# Crystals of space group R32: calculated minimum direct gap and effective electron mass

The following table summarizes the minimum direct gap and effective electron mass of 6 crystals of space group R32, as calculated with VASP 6.6.1 at the LDA level. The crystal structures had been relaxed beforehand with r2SCAN. No calculation is involved in the mean atomic mass, which is fixed by the formula of each compound.

```json
[
  {"crystal": "SrTiGa2O6", "mean atomic mass (u)": 37.09, "minimum direct gap (eV)": 1.966, "electron mass (mₑ)": 1.10},
  {"crystal": "SrSc2TiO6", "mean atomic mass (u)": 32.14, "minimum direct gap (eV)": 2.249, "electron mass (mₑ)": 1.06},
  {"crystal": "SrTiBi2O6", "mean atomic mass (u)": 64.94, "minimum direct gap (eV)": 0.639, "electron mass (mₑ)": 0.84},
  {"crystal": "ScInO3", "mean atomic mass (u)": 41.55, "minimum direct gap (eV)": 3.072, "electron mass (mₑ)": 0.35},
  {"crystal": "LaAl2BiO6", "mean atomic mass (u)": 49.78, "minimum direct gap (eV)": 2.767, "electron mass (mₑ)": 0.31},
  {"crystal": "AlInO3", "mean atomic mass (u)": 37.96, "minimum direct gap (eV)": 2.843, "electron mass (mₑ)": 0.27}
]
```

A tendency for the minimum direct gap to be smaller in crystals whose effective electron mass is larger can be seen in the table. An exception is found for SrTiGa2O6 and SrTiBi2O6. The effective electron mass of SrTiGa2O6 is larger (1.10 mₑ against 0.84 mₑ), yet its minimum direct gap is larger (1.966 eV against 0.639 eV). For the 3 crystals that contain titanium, the minimum direct gap averages 1.618 eV, against 2.894 eV for all other entries.